Crystals of space group P3m1 that contain gold: volume per atom, c-axis product of resistivity and mean free path, maximum zone-centre phonon frequency without LO shift and basal-plane Drude plasma energy

Below are the volume per atom, c-axis product of resistivity and mean free path, maximum zone-centre phonon frequency without LO shift and basal-plane Drude plasma energy for 14 crystals of space group P3m1 that contain gold, calculated with PBEsol as implemented in VASP 6.6.1.

<table>
<tr><th>crystal</th><th>volume per atom (Å³)</th><th>c-axis product of resistivity and mean free path (×10⁻¹⁶ Ω m²)</th><th>max. phonon at Γ, no LO shift (cm⁻¹)</th><th>basal-plane Drude plasma energy (eV)</th></tr>
<tr><td>InAuPtSn</td><td>20.976</td><td>18.5</td><td>185</td><td>7.87</td></tr>
<tr><td>In2AuPd2</td><td>18.892</td><td>17.0</td><td>209</td><td>7.06</td></tr>
<tr><td>CoCuAuSn</td><td>16.595</td><td>15.8</td><td>266</td><td>4.15</td></tr>
<tr><td>AuPdSnSb</td><td>21.295</td><td>15.5</td><td>187</td><td>6.88</td></tr>
<tr><td>InNiAuSn</td><td>19.199</td><td>15.0</td><td>230</td><td>7.72</td></tr>
<tr><td>InAuPd2</td><td>16.831</td><td>15.0</td><td>211</td><td>5.56</td></tr>
<tr><td>InAgAuSn</td><td>22.077</td><td>14.3</td><td>171</td><td>7.52</td></tr>
<tr><td>InAg2Au</td><td>18.108</td><td>13.2</td><td>165</td><td>6.80</td></tr>
<tr><td>InCuAu2</td><td>16.988</td><td>13.0</td><td>208</td><td>6.46</td></tr>
<tr><td>InCuAuSn</td><td>20.004</td><td>13.0</td><td>207</td><td>7.80</td></tr>
<tr><td>CuAuSnBi</td><td>21.729</td><td>12.1</td><td>196</td><td>7.91</td></tr>
<tr><td>AuPdSiSb</td><td>19.139</td><td>12.0</td><td>211</td><td>6.93</td></tr>
<tr><td>InCu2Au</td><td>15.727</td><td>11.5</td><td>224</td><td>6.38</td></tr>
<tr><td>InAu2Sn</td><td>23.173</td><td>9.0</td><td>138</td><td>7.29</td></tr>
</table>

The maximum zone-centre phonon frequency without LO shift is highest for CoCuAuSn, at 266 cm⁻¹, and lowest for InAu2Sn, at 138 cm⁻¹. The maximum zone-centre phonon frequency without LO shift and the volume per atom broadly run against each other here: where the first is higher, the second is usually smaller. This does not hold for InNiAuSn and InCuAu2: the maximum zone-centre phonon frequency without LO shift of InNiAuSn is higher (230 cm⁻¹ compared with 208 cm⁻¹), but its volume per atom is larger, 19.199 Å³ against 16.988 Å³.